Calculations with PBE in CP2K 2026.2 gave the mean nearest-neighbour distance, density and minimum direct gap of 6 crystals of space group Pmm2. The table shows the results. The column for mean atomic mass does not come from the calculations. It is taken from the formula.

| crystal | mean atomic mass (u) | mean nearest-neighbour distance (Å) | density (g/cm³) | minimum direct gap (eV) |
|---|---|---|---|---|
| BaHf2PbO6 | 80 | 2.206 | 9.080 | 3.65 |
| SrHf2PbO6 | 75 | 2.173 | 8.712 | 3.40 |
| CaHf2PbO6 | 70 | 2.126 | 8.232 | 3.23 |
| Sr2NbBiO6 | 57 | 2.113 | 5.359 | 2.05 |
| Ca2ScNbO6 | 31 | 2.025 | 3.809 | 2.65 |
| Al4Sb2AsP | 57 | 2.515 | 3.640 | 0.68 |

There is a trend between the minimum direct gap and the density. Crystals with a larger minimum direct gap mostly show a higher density. Ca2ScNbO6 and Sr2NbBiO6 go against this trend. Ca2ScNbO6 has the larger minimum direct gap of the two, 2.65 eV against 2.05 eV. Yet its density is lower: 3.809 g/cm³ against 5.359 g/cm³.

The series CaHf2PbO6 3.23 eV, SrHf2PbO6 3.40 eV, BaHf2PbO6 3.65 eV changes one element down a group. Its minimum direct gap goes up at each step. Crystals that contain lead number 3. On average their minimum direct gap is 3.43 eV, against 1.79 eV for the others.